## Crystals that contain aluminium: Fermi velocity and transverse speed of sound

I computed Fermi velocity and transverse speed of sound for 13 crystals that contain aluminium with PBEsol, using GPAW. The results are in the table.

```
crystal	mean Fermi velocity (×10⁵ m/s)	transverse speed of sound (km/s)
TiAl2Rh (P4/mmm)	3.8	3.43
Al3Cu (P-3m1)	10.1	3.00
MnAl2 (fluorite)	4.4	2.89
TiAlCu (I4mm)	3.0	3.55
Li2AlPt (F-43m)	8.6	2.36
NbAl2 (P6/mmm)	4.2	3.53
Al2NiRu (Heusler)	4.5	3.58
LiAl2Rh (Heusler)	8.1	3.53
TiAlRu2 (Heusler)	3.4	3.46
AlInSbAs (Pmm2)	9.4	2.37
AlFe (CsCl type)	3.2	4.27
AlCu2Pt (P-3m1)	6.1	2.50
AlNiCu (Pmmm)	6.3	3.03
```

A higher Fermi velocity tends to go with a lower transverse speed of sound, though not in every case. Compare Al2NiRu and TiAlRu2. The Fermi velocity of Al2NiRu is higher (4.5 ×10⁵ m/s against 3.4 ×10⁵ m/s), but its transverse speed of sound, 3.58 km/s, is higher than that of TiAlRu2, 3.46 km/s.